Here are lattice parameter a and minimum direct gap for 6 crystals of space group P6_3mc. All values come from PBEsol+D3 calculations run in GPAW.

<table>
<tr><th>crystal</th><th>a (Å)</th><th>minimum direct gap (eV)</th></tr>
<tr><td>H4NF</td><td>4.353</td><td>6.6</td></tr>
<tr><td>ZnTe</td><td>4.241</td><td>1.4</td></tr>
<tr><td>CdS</td><td>4.083</td><td>1.1</td></tr>
<tr><td>ZnS</td><td>3.753</td><td>2.2</td></tr>
<tr><td>Ga2SeS</td><td>3.659</td><td>1.1</td></tr>
<tr><td>SiC</td><td>3.078</td><td>3.2</td></tr>
</table>

H4NF comes out with the largest lattice parameter a, 4.353 Å. The smallest lattice parameter a belongs to SiC, at 3.078 Å. Minimum direct gap and lattice parameter a look unrelated in this set, at least as far as we can tell from the table.